### Crystals of four elements: density and volume per atom

The table lists the density and volume per atom of 11 crystals of four elements, as calculated with optB88-vdW in CP2K.

```
crystal	structure	density (g/cm³)	volume per atom (Å³)
LiH2NO3	P2_1/c	1.659	10.147
Zr3NbMo2N6	Cm	7.620	11.668
AlB7P2N6	Pm	2.130	12.115
ZnGe4PbN2	P-6m2	6.615	18.549
Ga5Sb2PN2	Cm	5.419	19.953
HfTi2GeO8	P3	2.661	24.692
AlGa5BiAs5	P3m1	5.185	25.599
AlGaInAs3	P3m1	4.679	25.805
AlGaSbAs	P3m1	4.527	26.904
GaIn3As3P	Pmm2	5.021	27.692
Ba3SrBiSb	Pmmm	5.211	44.101
```

Among the crystals listed, Zr3NbMo2N6 has the highest density, at 7.620 g/cm³, and LiH2NO3 the lowest, at 1.659 g/cm³. Within this set of crystals, the volume per atom shows no evident dependence on the density. To obtain the density in g/cm³, the mean atomic mass is taken in u, divided by the volume per atom in Å³, and multiplied by 1.6605.